# Crystals of space group P3m1 compared by minimum direct gap, volume per atom and formation energy

For 14 crystals of space group P3m1, the minimum direct gap, volume per atom and formation energy listed here come from calculations with r2SCAN+SOC, carried out in the unnamed plane-wave code.

| crystal | minimum direct gap (eV) | volume per atom (Å³) | formation energy (eV/atom) |
|---|---|---|---|
| GaAlP2 | 2.0 | 20.424 | -0.63 |
| Si5SnC6 | 2.9 | 11.232 | -0.07 |
| MgCdHgSe3 | 0.6 | 28.091 | -0.83 |
| Ca3SiSe | 1.1 | 28.691 | -0.96 |
| MgPb5Te3Se3 | 1.0 | 39.667 | -0.48 |
| GaAlN2 | 3.4 | 10.895 | -1.14 |
| MgCd5Te3Se3 | 0.6 | 31.597 | -0.74 |
| ZnCdHgSe3 | 0.3 | 26.840 | -0.60 |
| Sc3Ga5N8 | 2.5 | 12.510 | -1.05 |
| ScIn2BN4 | 0.9 | 13.126 | -0.39 |
| Zn4SeS3 | 2.1 | 20.353 | -0.95 |
| MgZrSeC | 1.4 | 22.089 | -0.37 |
| Si5GeC6 | 3.5 | 10.590 | -0.23 |
| GaAlAs2 | 1.1 | 22.828 | -0.54 |

No consistent relation between the volume per atom and the formation energy emerges from these values. The series GaAlN2 -1.14 eV/atom, GaAlP2 -0.63 eV/atom, GaAlAs2 -0.54 eV/atom shows how the formation energy increases step by step as one element is swapped for its heavier group neighbours. The formation energy spans a range from -1.14 eV/atom for GaAlN2 up to -0.07 eV/atom for Si5SnC6. Averaged over the 3 crystals that contain carbon, the formation energy comes to -0.22 eV/atom. The remaining crystals average -0.76 eV/atom.